# Density of states near the Fermi level, change in volume per atom and distance to the site's neighbours in a set of point defects in crystals that contain platinum

We calculated the density of states near the Fermi level, change in volume per atom and distance to the site's neighbours of 11 point defects in crystals that contain platinum with r2SCAN in the unnamed code, and the table collects the results.

\begin{tabular}{lrrrrr}
\hline
crystal & crystal structure & defect & DOS within 0.4 eV of the Fermi level (states/eV per atom) & change in volume (\%) & mean distance to neighbours (Å) \\
\hline
Pt3Rh & P4/mmm & Pd-doped, +2.4\% biaxial strain in the (001) plane, cell of 32 atoms & 1.56 & -0.1 & 2.7728 \\
Pt5Rh3 & I4/mmm & Zn-doped, cell of 32 atoms & 1.42 & -0.4 & 2.7159 \\
Pt & fcc & Si-doped, cell of 27 atoms & 1.28 & -0.7 & 2.7317 \\
Co13Pt3 & P-6m2 & Ga-doped, cell of 48 atoms & 0.81 & -0.5 & 2.5772 \\
Ti3PtSi4 & Pm & W-doped, cell of 32 atoms & 0.55 & -0.3 & 2.6050 \\
CuPt & R-3m & Ag-doped, cell of 32 atoms & 0.46 & 0.4 & 2.7029 \\
CoPtO2 & R-3m & Cl-doped, cell of 28 atoms & 0.39 & 4.0 & 2.1033 \\
ThLaPt4Si4 & Cmmm & As-doped, cell of 30 atoms & 0.37 & 2.8 & 2.8708 \\
BaPtSi3 & I4mm & Pd-doped, cell of 25 atoms & 0.31 & 0.3 & 2.5227 \\
CoPtSiGe & Pmc2\_1 & Fe-doped, cell of 32 atoms & 0.26 & 0.0 & 2.5526 \\
Al3Pt2 & P-3m1 & Pb-doped, cell of 45 atoms & 0.17 & 1.6 & 2.9342 \\
\hline
\end{tabular}

A larger change in volume per atom tends to go with a lower density of states near the Fermi level in this table. The tendency does not hold for Pd-doped Pt3Rh and Ga-doped Co13Pt3. Although Pd-doped Pt3Rh has the larger change in volume per atom, -0.1 % compared with -0.5 %, its density of states near the Fermi level of 1.56 states/eV per atom is higher than the 0.81 states/eV per atom of Ga-doped Co13Pt3. The change in volume per atom ranges from -0.7 % for Si-doped Pt to 4.0 % for Cl-doped CoPtO2.